### Minimum direct gap and ionisation energy of films with (110) faces

So what we're looking at is minimum direct gap and ionisation energy for 6 films with (110) faces, all calculated with PW91 in PySCF 2.15.1. The structures weren't relaxed again. They had been relaxed with PBEsol before.

```
crystal,crystal structure,film,minimum direct gap (eV),ionisation energy (eV)
BN(110),zinc blende,5.1 Å,3.4,6.62
AlAgS2(110),I-42d,6.0 Å,2.0,6.19
CdS(110),zinc blende,10.3 Å,1.6,5.98
AlP(110),zinc blende,13.6 Å,1.4,5.78
AgCl(110),rock salt,21.2 Å,1.0,5.49
SnS(110),rock salt,8.1 Å,1.0,4.63
```

If you sort by ionisation energy, you'll see that the minimum direct gap mostly goes up along with it, so a higher ionisation energy tends to come with a larger minimum direct gap.